# Calculated minimum direct gaps for crystals that contain gallium

GPAW was used to calculate the minimum direct gaps of 9 crystals that contain gallium with r2SCAN, and the results were entered in the table. Before these calculations, all structures had been relaxed using PBEsol. The mean atomic mass was not a calculated result. It followed directly from the chemical formula.

```
crystal            minimum direct gap (eV)  mean atomic mass (u)
AlGa3O6 (R3)                         4.252                    33
Y2GaInN4 (P2/m)                      2.268                    52
Na2AlGaO4 (P-3m1)                    2.106                    26
AlGa2As2P (I-4m2)                    1.842                    58
Ga4CdSnO8 (F-43m)                    1.731                    46
GaAl3As4 (P-43m)                     1.717                    56
Ti2GaTlS6 (Pmm2)                     1.190                    56
Ga3SbAsP (Cm)                        0.882                    73
AlGa5Sb6 (P3m1)                      0.498                    92
```

The table showed a tendency for crystals of higher mean atomic mass to have a smaller minimum direct gap. Not every crystal followed this tendency. AlGa2As2P, with a mean atomic mass of 58 u, had a higher mean atomic mass than GaAl3As4 (56 u), yet its minimum direct gap of 1.842 eV was larger than the 1.717 eV of GaAl3As4. Divided into the 3 crystals that contain oxygen and the remaining ones, the table gave mean values of minimum direct gap of 2.696 eV and 1.399 eV.